## Crystals of space group P-3m1: basal-plane phonon-limited electron mobility at 300 K, elastic constant C12 and basal-plane phonon-limited hole mobility at 300 K

Calculations with PBEsol, run in Quantum ESPRESSO, supply the basal-plane phonon-limited electron mobility at 300 K, elastic constant C12 and basal-plane phonon-limited hole mobility at 300 K of the 7 crystals of space group P-3m1 in the table. Mobilities combine HSE06 bands (VASP) with GGA electron–phonon couplings (Quantum ESPRESSO).

```
crystal  basal-plane phonon-limited electron mobility at 300 K (cm²/(V s))  C12 (GPa)  basal-plane phonon-limited hole mobility at 300 K (cm²/(V s))
Y2AlN3                                                              457.20     136.23                                                         167.15
ScIn2N3                                                            1071.05     113.25                                                         149.17
Li2ZrN2                                                              53.66      68.40                                                         104.40
AlIn2N3                                                            1270.74     136.18                                                          52.30
AlGa2N3                                                             602.93     126.98                                                          52.00
MgB2C2                                                              131.17      56.26                                                          40.76
MgAl2C2                                                             232.04      90.09                                                          21.23
```

MgB2C2 has the lowest elastic constant C12 of the set and Y2AlN3 the highest, with 56.26 GPa and 136.23 GPa. The basal-plane phonon-limited electron mobility at 300 K and the elastic constant C12 mostly rise together in this table.

Compare ScIn2N3 with Y2AlN3: the basal-plane phonon-limited electron mobility at 300 K of ScIn2N3, 1071.05 cm²/(V s), exceeds that of Y2AlN3, 457.20 cm²/(V s), yet the elastic constant C12 of ScIn2N3, 113.25 GPa, is lower than the 136.23 GPa of Y2AlN3. Averaged over the 4 crystals that contain aluminium, the elastic constant C12 comes to 122.37 GPa, compared with 79.30 GPa for the rest.